The table below lists the effective electron mass and band gap of 7 crystals that contain aluminium, as calculated with r2SCAN in Quantum ESPRESSO. The geometries were not optimized anew: they had been relaxed beforehand with PBE.

| crystal | electron mass (mₑ) | band gap (eV) |
|---|---|---|
| YAlO3 (P3m1) | 0.40 | 3.24 |
| ScAl2BN4 (P3m1) | 0.83 | 2.74 |
| Al2O3 (Pnnm) | 0.44 | 3.91 |
| ScAl2BP4 (P3m1) | 0.22 | 0.99 |
| LaYAl2O6 (R32) | 1.78 | 5.28 |
| Al2CS (R3m) | 0.33 | 1.24 |
| NbAlO4 (I4_1/a) | 1.91 | 3.36 |

On the whole, crystals with a larger band gap also have a larger effective electron mass. One exception is YAlO3. Its band gap of 3.24 eV exceeds the 2.74 eV of ScAl2BN4, while its effective electron mass, at 0.40 mₑ, is smaller than that of ScAl2BN4, at 0.83 mₑ. The mean band gap is 3.95 eV among the 4 crystals that contain oxygen and 1.66 eV among the rest.